Computed density and volume per atom for crystals of space group P3m1 that contain selenium

We report here the density and volume per atom of 9 crystals of space group P3m1 that contain selenium, each calculated with PBE+D3 in VASP 6.6.1.

| crystal | density (g/cm³) | volume per atom (Å³) |
|---|---|---|
| Cd2TeSe | 5.66 | 31.6 |
| In4Te2SeS | 5.29 | 32.4 |
| Ga2In2TeSe3 | 5.26 | 28.9 |
| Ga4Te3Se | 5.20 | 29.6 |
| SnSeS | 5.09 | 25.0 |
| Ga4Te2SeS | 4.93 | 27.2 |
| Zn2SeS | 4.76 | 21.1 |
| Al4Te2SeS | 3.59 | 27.4 |
| Al4TeSeS2 | 3.15 | 24.9 |

A larger volume per atom is, for most entries, accompanied by a higher density. Exceptions do occur. Al4Te2SeS has a larger volume per atom than SnSeS (27.4 Å³ against 25.0 Å³), yet its density is lower (3.59 g/cm³ against 5.09 g/cm³). Mean atomic mass in u divided by volume per atom in Å³, times 1.6605, gives the density in g/cm³. Down the group, the volume per atom varies non-monotonically (Al4Te2SeS 27.4 Å³, Ga4Te2SeS 27.2 Å³, In4Te2SeS 32.4 Å³). The volume per atom ranges from 21.1 Å³ for Zn2SeS to 32.4 Å³ for In4Te2SeS.